**Screening of crystals that contain tungsten: volume per atom and minimum direct gap**

Calculations with vdW-DF-cx in SIESTA provided the volume per atom and minimum direct gap of 9 crystals that contain tungsten, which are presented in the following table. The mean atomic mass requires no calculation of the kind reported here, since it is fixed by the chemical formula.

```
crystal	structure	volume per atom (Å³)	mean atomic mass (u)	minimum direct gap (eV)
WTe2	P6_3/mmc	25.4	146.3	1.03
WTe2	R3m	25.5	146.3	1.15
W2SeS3	Cm	18.3	90.5	1.54
WMoS4	P-3m1	17.7	68.0	1.54
WO3	ReO3 type	13.9	58.0	1.56
WSe2	R3m	20.4	113.9	1.67
WS2	P6_3/mmc	17.7	82.7	1.86
Sr2CaWO6	Fm-3m	14.0	49.5	2.80
Li2ZrWO6	R3	10.9	38.5	3.14
```

On the whole, a larger minimum direct gap is accompanied by a lower mean atomic mass. WSe2 and WMoS4 go against this tendency. WSe2 has the larger minimum direct gap of the two (1.67 eV against 1.54 eV). Yet its mean atomic mass is higher: 113.9 u against 68.0 u. With a minimum direct gap of 3.14 eV, Li2ZrWO6 stands at the top of the set. WTe2 (P6_3/mmc) stands at the bottom, with 1.03 eV. Of the crystals in the table, 3 contain oxygen. Their minimum direct gap averages 2.50 eV, against 1.47 eV for the others.